# Crystals that contain cadmium compared by transverse speed of sound and band gap

The transverse speed of sound and band gap listed here for 7 crystals that contain cadmium are calculated values (LDA, SIESTA 5.4.2).

| crystal | structure | transverse speed of sound (km/s) | band gap (eV) |
|---|---|---|---|
| CdHg3Te4 | P-43m | 1.4 | 0.000 |
| CdHgSeS | I-4m2 | 1.4 | 0.000 |
| ZnCd3Se4 | P-43m | 1.8 | 0.708 |
| Mg3CdTe3Se | Pmm2 | 1.8 | 1.724 |
| Cs2CdPbF6 | Fm-3m | 1.9 | 3.596 |
| MgCdGe2As4 | I-4 | 2.3 | 0.182 |
| ZnGa4CdO8 | F-43m | 3.3 | 2.176 |

Averaged over the 3 crystals that contain selenium, the transverse speed of sound is 1.7 km/s, against 2.2 km/s for the rest. Sorting by band gap roughly sorts by transverse speed of sound as well, with higher transverse speeds of sound mostly among crystals of larger band gap. The tendency fails for Mg3CdTe3Se compared with MgCdGe2As4. Its band gap is larger (1.724 eV against 0.182 eV), but its transverse speed of sound is lower (1.8 km/s against 2.3 km/s).